I ran PBEsol calculations in CP2K 2026.2 for 7 films with (001) faces, and the table gives the resulting work function and surface energy.

```
crystal        crystal structure    film  work function (eV)  surface energy (J/m²)
PdTe2(001)                  Pa-3   9.8 Å                4.57                    0.4
Ag(001)                      fcc   6.1 Å                4.41                    1.1
PdGe(001)                   Pnma  12.4 Å                4.55                    1.5
Ti2NbN3(001)              I4/mmm  12.8 Å                3.28                    1.6
GaPd2(001)                  Pnma  11.7 Å                4.58                    1.7
Ta3SiGe5(001)                 C2   6.7 Å                4.54                    1.9
W2MoSi6(001)                C222   6.6 Å                4.53                    2.4
```

The work function ranges from 3.28 eV for Ti2NbN3(001) to 4.58 eV for GaPd2(001). The surface energy and the work function vary largely independently of each other in these data.